We calculated the Grüneisen parameter, Young's modulus, longitudinal speed of sound and entropy at 298 K of 18 crystals that contain selenium with PBEsol. The calculations used VASP 6.6.1. The table gives the results.

| crystal | structure | Grüneisen parameter at 300 K | Young's modulus (GPa) | longitudinal speed of sound (km/s) | entropy at 298 K (J/(K·mol of atoms)) |
|---|---|---|---|---|---|
| Fe2SeS3 | Pm | 1.5 | 299.4 | 7.6 | 19 |
| NiAsSe | P2_13 | 1.4 | 161.2 | 5.3 | 31 |
| Mg5Se4S | Immm | 1.7 | 112.9 | 5.7 | 32 |
| Zn4SeO3 | P-43m | 0.8 | 91.9 | 5.3 | 27 |
| Ca4Se3S | Pm-3m | 1.5 | 88.8 | 5.3 | 33 |
| Sr4SeS3 | Pm-3m | 1.5 | 81.6 | 4.9 | 36 |
| Sn3TeSe2 | P-3m1 | 2.3 | 77.0 | 3.8 | 48 |
| GaInCu2Se4 | I-4 | 0.9 | 68.7 | 4.2 | 38 |
| BaCu2Se2 | I4/mmm | 2.4 | 65.9 | 3.8 | 44 |
| CdSnSe2 | R-3m | 2.3 | 64.5 | 3.8 | 46 |
| Cu3PSe4 | P-43m | 1.0 | 63.9 | 4.4 | 37 |
| Ga2Se3 | R-3c | 1.6 | 52.7 | 4.1 | 38 |
| Tl2Bi2Te3Se | Cm | 1.7 | 52.3 | 2.8 | 54 |
| MgZnSe2 | P3m1 | 0.6 | 51.5 | 4.4 | 35 |
| AlInHgSe4 | I-4 | 0.5 | 42.0 | 3.1 | 40 |
| KCu2Se2 | I4/mmm | 1.4 | 41.8 | 3.4 | 41 |
| Mg2TeSe | P-4m2 | 0.5 | 35.5 | 4.1 | 36 |
| LiTlSe2 | I-42d | 0.5 | 30.2 | 2.8 | 40 |

A trend links the two properties. When the entropy at 298 K is higher, the longitudinal speed of sound is usually lower. Compare Sn3TeSe2 with LiTlSe2. The entropy at 298 K of Sn3TeSe2 is higher, at 48 J/(K·mol of atoms) against 40 J/(K·mol of atoms). But its longitudinal speed of sound is higher, at 3.8 km/s against 2.8 km/s. The entropy at 298 K ranges from 19 J/(K·mol of atoms) for Fe2SeS3 to 54 J/(K·mol of atoms) for Tl2Bi2Te3Se. The mean entropy at 298 K is 46 J/(K·mol of atoms) among the 3 crystals that contain tellurium and 36 J/(K·mol of atoms) among the remaining ones.